## Calculated band gap, minimum optical phonon frequency, maximum zone-centre phonon frequency without LO shift and density of crystals of space group Pmm2 that contain sulfur

For 15 crystals of space group Pmm2 that contain sulfur, we collect here the band gap, minimum optical phonon frequency, maximum zone-centre phonon frequency without LO shift and density as obtained from PBE calculations carried out in VASP 6.6.1.

| crystal | band gap (eV) | min. optical phonon at Γ (cm⁻¹) | max. phonon at Γ, no LO shift (cm⁻¹) | density (g/cm³) |
|---|---|---|---|---|
| CdHg3Te3S | 0.0 | 15.7 | 214.1 | 6.88 |
| ZnHgTeS | 0.0 | 30.0 | 223.9 | 6.31 |
| SnPbTeS | 0.0 | -54.4 | 180.3 | 6.31 |
| CdHgSeS | 0.0 | 27.4 | 233.9 | 6.20 |
| PbSnS2 | 0.0 | -92.3 | 129.7 | 6.13 |
| MgPbSeS | 0.4 | 67.4 | 308.2 | 5.36 |
| ZnCdSeS | 0.9 | 60.2 | 254.7 | 4.85 |
| Cd4SeS3 | 0.8 | 42.7 | 273.6 | 4.81 |
| BaTiSO2 | 1.4 | -64.8 | 759.7 | 4.53 |
| ScCuSO | 0.2 | 86.8 | 437.7 | 4.31 |
| LiNbSO | 0.0 | 150.3 | 445.6 | 3.99 |
| MgCdSeS | 1.6 | 65.4 | 318.0 | 3.90 |
| CaCdSeS | 1.7 | 50.8 | 273.5 | 3.57 |
| MgZnSeS | 2.0 | 82.4 | 331.2 | 3.57 |
| MgZn3S4 | 2.3 | 73.5 | 359.1 | 3.46 |

A higher density generally goes along with a smaller band gap in this set. An example of an exception is provided by MgPbSeS and LiNbSO. The density is higher for MgPbSeS (5.36 g/cm³) than for LiNbSO (3.99 g/cm³), but the band gap is larger for MgPbSeS, at 0.4 eV against 0.0 eV. If we separate the 4 crystals that contain magnesium from the rest, their mean band gap is 1.6 eV, against 0.5 eV for the others. In the table of phonon frequencies, negative values stand for imaginary frequencies. An imaginary frequency means that the structure is not stable in this form.